### Minimum direct gap and ionisation energy of films with (100) faces from calculation

Here I collect 14 films with (100) faces and give their minimum direct gap and ionisation energy, each calculated with PBE0@PBE using GPAW. All structures come from an earlier relaxation with LDA.

```
crystal          crystal structure    film  minimum direct gap (eV)  ionisation energy (eV)
CO2(100)                  P4_12_12   6.0 Å                    7.663                  10.348
ZnHgF4(100)                   Cmmm  14.0 Å                    4.332                   9.952
HfGeO4(100)                   Cmmm  12.9 Å                    3.839                   9.569
SiGeO4(100)                 Pmn2_1   6.9 Å                    3.862                   8.632
AlGaO3(100)                   C2/m  11.5 Å                    5.905                   8.478
InHO2(100)                  Pmn2_1   4.9 Å                    4.000                   7.751
ZrHfO4(100)                   Pmmn   3.5 Å                    6.310                   7.533
ZnO(100)                  P4_2/mnm  11.1 Å                    3.546                   7.522
HfO2(100)                 P4_2/nmc   8.8 Å                    5.637                   6.592
Al2InAs3(100)                I-4m2   4.1 Å                    3.234                   6.087
LiAgS(100)                    Cmcm   6.8 Å                    3.886                   6.077
Ga2InAs3(100)                 Imm2   6.1 Å                    2.037                   5.666
IrSbS(100)                  Pmn2_1   3.8 Å                    1.450                   5.624
Li2Bi2Se3S(100)               Imm2   8.4 Å                    1.854                   5.492
```

Of all the crystals here, CO2(100) has the highest ionisation energy (10.348 eV), while Li2Bi2Se3S(100) has the lowest (5.492 eV). As a tendency, the ionisation energy and the minimum direct gap rise together in this table.

Compare HfGeO4(100) with HfO2(100). Although HfGeO4(100) has the higher ionisation energy, 9.569 eV against 6.592 eV, its minimum direct gap of 3.839 eV is smaller than that of HfO2(100), 5.637 eV. Comparing ZnHgF4(100) with ZrHfO4(100) gives another exception. With 9.952 eV against 7.533 eV, the ionisation energy of ZnHgF4(100) is higher, whereas its minimum direct gap is smaller: 4.332 eV against 6.310 eV. The ionisation energy of ZrHfO4(100) (7.533 eV) is close to that of ZnO(100) (7.522 eV). Their minimum direct gaps, however, differ clearly, at 6.310 eV and 3.546 eV.